Each row is one of 12 point defects in crystals that contain chlorine. The columns give the gap between filled and empty levels, maximum atomic spin moment and outward shift of the neighbours. These are calculated values (PBE, the unnamed code).

```
crystal       crystal structure                                                                               defect  gap between filled and empty levels (eV)  max. spin moment of an atom (μB)  mean outward shift of neighbours (Å)
CoCl2                         –                                                  Cl vacancy, sheet, cell of 35 atoms                                      0.00                               2.5                                 0.271
Cs2CoNiCl6                P-3m1                                                         Cl vacancy, cell of 29 atoms                                      0.07                               2.5                                 0.170
CsRbNi2Cl6                P-6m2                                           Cl vacancy (site 2 of 2), cell of 29 atoms                                      0.19                               1.5                                 0.131
FeH4Cl2O2                  C2/m                                                         Fe vacancy, cell of 35 atoms                                      0.00                               3.6                                 0.111
Na4Li2MnCl8              I4/mmm                                                  Na-on-Li antisite, cell of 30 atoms                                      2.40                               4.4                                 0.103
Cs2PtCl6                  Fm-3m                                                         Cs vacancy, cell of 35 atoms                                      0.00                               0.1                                 0.059
CsCaCl3                    Cmmm                Ca vacancy, −1.5% biaxial strain in the (110) plane, cell of 29 atoms                                      0.00                               0.2                                 0.034
CaClF                  P6_3/mmc                                                          F vacancy, cell of 23 atoms                                      0.58                               0.1                                 0.003
La2SbClF2                  P4mm                                                          F vacancy, cell of 23 atoms                                      0.11                               0.1                                 0.001
Ba2BiSbCl2O4               Amm2                                          Cl vacancy (21-fold site), cell of 29 atoms                                      0.28                               0.0                                -0.004
Cs2Rb2BrCl3                Pmm2  Cs vacancy (site 2 of 2), +0.8% biaxial strain in the (100) plane, cell of 31 atoms                                      0.00                               0.1                                -0.047
Ba3CaCl4F4                 I4mm                                          Cl vacancy (13-fold site), cell of 23 atoms                                      0.39                               0.0                                -0.071
```

- Of all crystals in the table, the Cl vacancy in CoCl2 has the largest outward shift of the neighbours (0.271 Å). The Cl vacancy in Ba3CaCl4F4 has the smallest outward shift of the neighbours (-0.071 Å).
- Crystals with a larger outward shift of the neighbours tend to have a larger maximum atomic spin moment as well.
- The trend is not strict. For the Cl vacancy in CoCl2 the outward shift of the neighbours is 0.271 Å, for the Na-on-Li antisite in Na4Li2MnCl8 it is 0.103 Å. So the Cl vacancy in CoCl2 has the larger outward shift of the neighbours. But the maximum atomic spin moment of the Cl vacancy in CoCl2 (2.5 μB) is smaller than that of the Na-on-Li antisite in Na4Li2MnCl8 (4.4 μB).